Values of formation energy, lattice parameter b, density and lattice parameter c were calculated for 7 crystals of space group P2_1/c that contain selenium using r2SCAN in the unnamed plane-wave code and are tabulated here.

| crystal | formation energy (eV/atom) | b (Å) | density (g/cm³) | c (Å) |
|---|---|---|---|---|
| Li2SeO4 | -1.561 | 5.137 | 2.9 | 8.45 |
| TiSe2 | -1.106 | 6.325 | 5.4 | 6.49 |
| ZrSe2 | -1.473 | 6.720 | 5.8 | 6.68 |
| NbVSe4 | -0.807 | 6.427 | 6.0 | 6.66 |
| RuPSe | -0.540 | 5.949 | 7.1 | 6.02 |
| FeAsSe | -0.206 | 5.838 | 7.4 | 5.94 |
| HfSe2 | -1.395 | 6.681 | 8.0 | 6.63 |

In general, a higher formation energy goes with a smaller lattice parameter c in this table. NbVSe4 is an exception to this: its formation energy is higher than that of TiSe2 (-0.807 eV/atom against -1.106 eV/atom), yet its lattice parameter c is larger (6.66 Å against 6.49 Å). Replacing one element down its group gives no steady trend in the formation energy: TiSe2 -1.106 eV/atom, ZrSe2 -1.473 eV/atom, HfSe2 -1.395 eV/atom.